Calculated Fermi velocity, mean nearest-neighbour distance, density and formation energy of crystals that contain tin

The Fermi velocity, mean nearest-neighbour distance, density and formation energy of 8 crystals that contain tin are shown below. They were computed with GPAW at the r2SCAN level.

```
crystal,mean Fermi velocity (×10⁵ m/s),mean nearest-neighbour distance (Å),density (g/cm³),formation energy (eV/atom)
CuRh2Sn (Heusler),5.4,2.675,10.9,-0.3676
SnSb (P6/mmm),14.0,3.072,7.1,0.1735
HgSnSe2 (P4/mmm),8.6,2.929,7.9,-0.2982
MnCo2Sn (Heusler),4.9,2.580,9.2,-0.1469
GeSnPbC (Pmm2),6.9,2.376,7.3,0.7731
LaSn3 (Cu3Au type),6.6,3.393,7.4,-0.5569
MgNi2Sn (Heusler),6.6,2.646,7.6,-0.2286
Si2Sn (P6/mmm),10.5,2.638,4.8,0.5868
```

Among these crystals, the mean nearest-neighbour distance is largest for LaSn3 and smallest for GeSnPbC. The values are 3.393 Å and 2.376 Å. Crystals with a higher formation energy mostly have a smaller mean nearest-neighbour distance. SnSb and CuRh2Sn are an exception. SnSb has the higher formation energy (0.1735 eV/atom against -0.3676 eV/atom). Yet its mean nearest-neighbour distance is larger, at 3.072 Å against 2.675 Å.